## Crystals of space group P6/mmm: density and volume per atom

The table below lists the density and volume per atom of 8 crystals of space group P6/mmm, calculated with revPBE in the unnamed code. The formula alone determines the mean atomic mass, so that column is not a result of the calculations.

\begin{tabular}{lrrr}
\hline
crystal & density (g/cm³) & mean atomic mass (u) & volume per atom (Å³) \\
\hline
Be & 1.8 & 9.01 & 8.26 \\
Sc & 3.0 & 44.96 & 25.29 \\
Ge & 6.1 & 72.63 & 19.73 \\
Se & 6.0 & 78.97 & 21.86 \\
Ru & 11.8 & 101.07 & 14.27 \\
Cs & 1.6 & 132.91 & 140.29 \\
Lu & 9.6 & 174.97 & 30.12 \\
Tl & 10.2 & 204.38 & 33.38 \\
\hline
\end{tabular}

The largest volume per atom in the table belongs to Cs (140.29 Å³), the smallest to Be (8.26 Å³). As a rule, the higher the mean atomic mass, the larger the volume per atom, though not without exceptions. One pair that goes against it is Ru (mean atomic mass 101.07 u, volume per atom 14.27 Å³) and Sc (mean atomic mass 44.96 u, volume per atom 25.29 Å³). Ru has the higher mean atomic mass, yet its volume per atom is smaller.